For 6 crystals of the CsCl type that contain manganese, the product of resistivity and mean free path and density were calculated with PBEsol, using VASP, and are collected in the table that follows.

```
crystal,resistivity × mean free path (×10⁻¹⁶ Ω m²),density (g/cm³)
MnRh,7.4,9.829
MnPt,7.6,14.254
MnAu,7.7,13.548
MnAl,7.8,5.497
MnIr,7.9,15.218
VMn,12.7,7.698
```

For these crystals, knowing the density tells us little about the product of resistivity and mean free path. The density ranges from 5.497 g/cm³ for MnAl to 15.218 g/cm³ for MnIr.